**Electron affinity and ionisation energy across sheets that contain boron**

Calculations with HSE06 in VASP 6.6.1 supplied the electron affinity and ionisation energy shown for the 6 sheets that contain boron in this table. The crystal structures used here had been relaxed beforehand with PBEsol.

| crystal | electron affinity (eV) | ionisation energy (eV) |
|---|---|---|
| AlB2N3 | 1.39 | 6.2 |
| AlBN2 | 1.67 | 6.2 |
| AlB3P2N2 | 3.28 | 5.9 |
| AlBAs2 | 3.28 | 5.5 |
| AlBP2 | 3.32 | 5.7 |
| AlBSb2 | 3.82 | 5.2 |

- No crystal here exceeds AlBSb2 in electron affinity, and none falls below AlB2N3, whose value of 1.39 eV compares with 3.82 eV for AlBSb2.
- Sorting the table by ionisation energy shows the electron affinity changing in the opposite direction in most cases, if not in all.
- Not every pair follows it, however. For AlBP2 the ionisation energy is 5.7 eV and for AlBAs2 it is 5.5 eV, so AlBP2 has the higher ionisation energy, but its electron affinity of 3.32 eV is larger than the 3.28 eV found for AlBAs2.